The table lists density of states near the Fermi level, net spin moment per atom and work function for 7 films that contain cobalt, calculated with r2SCAN+rVV10 in VASP. Geometries come from a prior relaxation with PBE.

```
crystal	crystal structure	film	DOS within 0.2 eV of the Fermi level (states/eV per atom)	net moment per atom (μB)	work function (eV)
Co3Ir(0001)	P6_3/mmc	8.2 Å	0.56	1.7	5.17
CoPd3(111)	Cu3Au type	4.5 Å	1.14	0.8	5.07
Fe3Co(110)	Fm-3m	6.0 Å	0.71	2.6	4.93
Fe3Co2Ni(010)	Cmmm	17.5 Å	0.75	2.2	4.85
CoPd(10-10)	R-3m	3.9 Å	0.70	1.2	4.66
HfCoSi(110)	half-Heusler	8.2 Å	0.68	0.0	3.82
Fe4Co(001)	I4/mmm	21.4 Å	0.61	2.6	3.80
```

Across the table, density of states near the Fermi level and net spin moment per atom vary without a clear relation. Averaged over the 3 crystals that contain iron, the net spin moment per atom is 2.5 μB. Over the others it is 0.9 μB.